## Results on density and minimum direct gap for crystals that contain iodine

Listed here are 10 crystals that contain iodine with their density and minimum direct gap, each obtained from a PBEsol calculation in Quantum ESPRESSO 7.5.

| crystal | density (g/cm³) | minimum direct gap (eV) |
|---|---|---|
| TlI (rock salt) | 6.8 | 1.754 |
| AgIO3 (P6_3) | 5.8 | 2.059 |
| K3IO (Pm-3m) | 3.0 | 1.108 |
| Ca2IN (R-3m) | 4.2 | 2.345 |
| BaCaI2F2 (R3m) | 4.5 | 3.448 |
| TlPbI2Cl (P4/mmm) | 5.5 | 1.073 |
| KCuAgI3 (Pmm2) | 5.1 | 1.518 |
| Y6NiI10 (P-1) | 5.1 | 0.428 |
| Cs2SnPbI6 (P4/m) | 4.9 | 0.740 |
| CuIO3 (P6_3) | 5.6 | 1.316 |

For minimum direct gap, the range runs from 0.428 eV for Y6NiI10 up to 3.448 eV for BaCaI2F2. No clear connection between density and minimum direct gap appears in these results.